Let's start with the table. It has 17 crystals of three elements, and the mean nearest-neighbour distance and maximum zone-centre phonon frequency without LO shift for each come from calculations with LDA in VASP 6.6.1.

\begin{tabular}{lrrr}
\hline
crystal & structure & mean nearest-neighbour distance (Å) & max. phonon at Γ, no LO shift (cm⁻¹) \\
\hline
SrAl2Ag2 & I4/mmm & 2.750 & 314 \\
KMgSb & P4/nmm & 3.102 & 272 \\
LiICl2 & R-3m & 2.315 & 445 \\
TaNbP2 & Imm2 & 2.504 & 404 \\
Na3PS4 & P-42\_1c & 2.325 & 551 \\
TiZnIr2 & Heusler & 2.607 & 252 \\
MnCrGe2 & Heusler & 2.514 & 237 \\
Ga2CdTe4 & I-4 & 2.637 & 222 \\
Al2BiAs & R3m & 2.522 & 352 \\
ZrHfO4 & Pmmn & 2.063 & 675 \\
AgGaS2 & I-42d & 2.320 & 362 \\
Tl2ICl & R-3m & 3.171 & 120 \\
B6Sb5P & P3m1 & 2.169 & 748 \\
Zn4WO7 & F-43m & 1.907 & 814 \\
CsZn2Al2 & I4/mmm & 2.813 & 238 \\
NiRu3Si8 & Pm-3m & 2.330 & 378 \\
VAlOs2 & Heusler & 2.579 & 357 \\
\hline
\end{tabular}

Among these crystals, Zn4WO7 has the highest maximum zone-centre phonon frequency without LO shift, 814 cm⁻¹, while Tl2ICl has the lowest, 120 cm⁻¹. A crystal with a higher maximum zone-centre phonon frequency without LO shift here usually has a smaller mean nearest-neighbour distance, though it isn't a strict rule. Not every crystal fits, though. SrAl2Ag2 has a maximum zone-centre phonon frequency without LO shift of 314 cm⁻¹ against 237 cm⁻¹ for MnCrGe2, but its mean nearest-neighbour distance, at 2.750 Å, is larger than the 2.514 Å of MnCrGe2. Going by the trend, KMgSb has the higher maximum zone-centre phonon frequency without LO shift, 272 cm⁻¹ against 222 cm⁻¹ for Ga2CdTe4, so one would expect the usual ordering in mean nearest-neighbour distance. It does not hold here either, since 3.102 Å for KMgSb is larger than 2.637 Å for Ga2CdTe4. The 3 crystals that contain phosphorus have a mean maximum zone-centre phonon frequency without LO shift of 568 cm⁻¹, and the rest have one of 360 cm⁻¹.